**Computed values for crystals that contain oxygen: effective electron mass and band gap**

This table gives calculated values of the effective electron mass and band gap for 11 crystals that contain oxygen. The calculations were carried out with PBEsol in VASP 6.6.1.

| crystal | electron mass (mₑ) | band gap (eV) |
|---|---|---|
| HfSnO3 (Pnma) | 0.38 | 2.27 |
| LaSbO4 (Pbcn) | 0.55 | 3.08 |
| Mg3Zn4CdO8 (R-3m) | 0.22 | 0.94 |
| CaCdS2O8 (Amm2) | 0.52 | 3.49 |
| HfO2 (C2/m) | 2.59 | 4.88 |
| Zr2HfSnSe2O6 (Fmm2) | 0.38 | 1.27 |
| ZrSiGe2O6 (Pmm2) | 0.38 | 1.61 |
| NaYSn2O6 (P4/mmm) | 0.23 | 1.57 |
| NbAlO4 (P2_1) | 2.49 | 2.56 |
| ZrTiGe2O6 (Fm-3m) | 0.27 | 1.65 |
| BaHfSnPbO6 (P4/mmm) | 0.42 | 2.09 |

The effective electron mass ranges from 0.22 mₑ for Mg3Zn4CdO8 to 2.59 mₑ for HfO2. The effective electron mass and the band gap tend to rise together: most crystals with a larger effective electron mass also have a larger band gap.

Not every pair follows this rule. With 0.38 mₑ against 0.27 mₑ, Zr2HfSnSe2O6 has a larger effective electron mass than ZrTiGe2O6, but its band gap is smaller: 1.27 eV compared with 1.65 eV. The same kind of departure appears when NbAlO4 is compared with CaCdS2O8. At 2.49 mₑ, the effective electron mass of NbAlO4 is larger than that of CaCdS2O8, which is 0.52 mₑ, but the band gap of NbAlO4, at 2.56 eV, is smaller than the value of 3.49 eV for CaCdS2O8. Band gaps calculated with PBEsol are usually smaller than measured ones.